This table collects calculated maximum atomic spin moment and band gap on the k-point mesh for 15 crystals that contain thallium. The calculations were carried out in VASP 6.6.1 with r2SCAN. Prior to the calculations reported here, each structure was relaxed with PBE+U. Zero stands for any gap under 0.1 eV. The mean atomic mass in the table is not a calculated result, as it follows directly from the chemical formula.

\begin{tabular}{lrrrr}
\hline
crystal & structure & mean atomic mass (u) & max. spin moment of an atom (μB) & gap on the k-point mesh (eV) \\
\hline
TlCo5F12 & Cmmm & 40.4 & 2.8 & 0.00 \\
TlNiO2 & P6\_3/mmc & 73.8 & 1.4 & 0.00 \\
VTl5O4 & Pmn2\_1 & 113.7 & 0.0 & 0.00 \\
NaTl2NiF6 & Fm-3m & 60.4 & 2.0 & 0.00 \\
NaMn6TlO12 & P2 & 37.4 & 3.8 & 0.12 \\
CrTlO3 & Pnma & 60.9 & 2.8 & 0.31 \\
VTl4HgO5 & Cmcm & 104.5 & 0.8 & 0.47 \\
V2CrTlO8 & P2\_1/m & 40.5 & 1.1 & 0.93 \\
Mn2Tl2O3 & P4\_32\_12 & 80.9 & 4.4 & 0.93 \\
VTlCdF6 & P4\_2nm & 53.5 & 1.9 & 1.11 \\
TlNi3F7 & Imma & 46.7 & 1.8 & 1.63 \\
TlNiPO4 & C2/c & 51.1 & 1.7 & 2.28 \\
V2Tl3BiO8 & P-3m1 & 75.1 & 0.0 & 2.63 \\
SrMn2TlF7 & Imma & 48.6 & 4.6 & 3.03 \\
HfTlNiF7 & Cmcm & 57.5 & 1.8 & 3.06 \\
\hline
\end{tabular}

I could not find a clear connection between the band gap on the k-point mesh and the mean atomic mass in these results.